**Table of band gap and net spin moment per atom for crystals that contain oxygen**

The table below covers 16 crystals that contain oxygen. For each one it gives the band gap and net spin moment per atom as I computed them with HSE06 in VASP 6.6.1. Before these calculations, the geometries had already been relaxed with r2SCAN.

| crystal | structure | band gap (eV) | net moment per atom (μB) |
|---|---|---|---|
| V2AlO4 | spinel | 0.00 | 0.714 |
| TiNbO4 | I-4m2 | 0.00 | 0.157 |
| ZrRuPb2O6 | P4/mmm | 0.00 | 0.208 |
| BaCuO2 | Pmma | 0.00 | 0.250 |
| BaFeO3 | cubic perovskite | 0.00 | 0.800 |
| Sr2NbRuO6 | P4/mmm | 0.00 | 0.112 |
| RbV2O5 | Pmmn | 1.24 | 0.125 |
| Zr2HfVO8 | Amm2 | 2.29 | 0.083 |
| Mg4ZnNi3O8 | P-6m2 | 2.49 | 0.000 |
| Sr2CuTeO6 | I4/m | 3.03 | 0.100 |
| InFeO3 | R3c | 3.05 | 1.000 |
| LaCrO3 | cubic perovskite | 3.07 | 0.600 |
| AlFeBi2O6 | R3 | 3.08 | 0.500 |
| Sr3Mn2O8 | R-3m | 3.22 | 0.308 |
| SrNiWPbO6 | F-43m | 3.91 | 0.200 |
| BaSrNiWO6 | F-43m | 4.12 | 0.200 |

Sr2CuTeO6 and LaCrO3 have nearly the same band gap (3.03 eV and 3.07 eV), but their net spin moment per atom differs clearly: 0.100 μB against 0.600 μB. I can't see any clear relation between the band gap and the net spin moment per atom in this table. I get a mean band gap of 3.51 eV for the 3 crystals that contain nickel and 1.46 eV for all others.